Here you find calculated surface energy and mean nearest-neighbour distance for 13 films with (010) faces. The method is PET-OMAD-S, and the program is UPET.

\begin{tabular}{lrrrr}
\hline
crystal & crystal structure & film & surface energy (J/m²) & mean nearest-neighbour distance (Å) \\
\hline
ZrTiGe2(010) & Amm2 & 5.8 Å & 1.690 & 2.68 \\
W4Mo(010) & Fmmm & 4.5 Å & 3.251 & 2.59 \\
TaNbN2(010) & Pmc2\_1 & 11.5 Å & 1.143 & 2.01 \\
WMo3Si8(010) & Immm & 7.9 Å & 2.426 & 2.54 \\
Pd2RhIr(010) & C2/m & 8.1 Å & 2.294 & 2.60 \\
GaIn2AsP2(010) & Imm2 & 12.3 Å & 0.711 & 2.44 \\
BaS2(010) & C2/c & 4.7 Å & 0.427 & 2.40 \\
TiAl2N3(010) & Pmmn & 6.1 Å & 1.516 & 2.01 \\
Ge3SnTe4(010) & Cm & 6.3 Å & 0.497 & 2.74 \\
In2Cu(010) & C2/m & 8.6 Å & 0.562 & 2.56 \\
HfTiN(010) & Cmmm & 15.1 Å & 2.416 & 2.11 \\
AlIn2P3(010) & Imm2 & 12.2 Å & 0.727 & 2.43 \\
TaAgW3(010) & Cm & 4.6 Å & 2.469 & 2.62 \\
\hline
\end{tabular}

Compare WMo3Si8(010) and In2Cu(010). The mean nearest-neighbour distance is nearly equal (2.54 Å and 2.56 Å). The surface energy, however, is 2.426 J/m² and 0.562 J/m². Mean nearest-neighbour distance and surface energy seem unrelated in this set of crystals. Neither follows the other in a clear way.